Calculations with PBE in VASP supplied the density of states near the Fermi level, degree of spin polarisation near the Fermi level, volume per atom and density shown for the 14 crystals that contain manganese in this table.

```
crystal            DOS within 0.2 eV of the Fermi level (states/eV per atom)  degree of spin polarisation (%)  volume per atom (Å³)  density (g/cm³)
MnMo (R-3m)                                                             1.22                             5.08                14.045             8.92
MnNi2Au (Pmm2)                                                          0.93                            53.32                13.420            11.42
Mn3Ni3Sn2 (Pm)                                                          0.73                             3.34                14.199             8.45
Mn2PdIr (P4/mmm)                                                        0.73                            45.59                14.652            11.57
NaMnAs (P4/nmm)                                                         0.70                            17.20                18.485             4.58
HfMnW (Imma)                                                            0.67                            20.63                16.347            14.13
Mn2ZnAu (P4/mmm)                                                        0.61                            43.82                15.162            10.19
Mn4CoNi2Pt (P4mm)                                                       0.58                             5.09                12.992             9.44
MnMoGe2 (P2_1)                                                          0.58                             1.53                14.888             8.26
MnRuP2 (Pmc2_1)                                                         0.55                            23.53                12.435             7.28
Mn2TeS (R3m)                                                            0.53                            48.77                26.461             4.23
MnCoNi2B4 (Pm)                                                          0.42                            16.89                 8.002             7.12
Mn2Al4NiAg (Pmmm)                                                       0.39                            17.95                13.663             5.84
CsMn2B2 (I4/mmm)                                                        0.39                            17.81                19.719             4.45
```

The degree of spin polarisation near the Fermi level and the volume per atom show no clear relation in this table.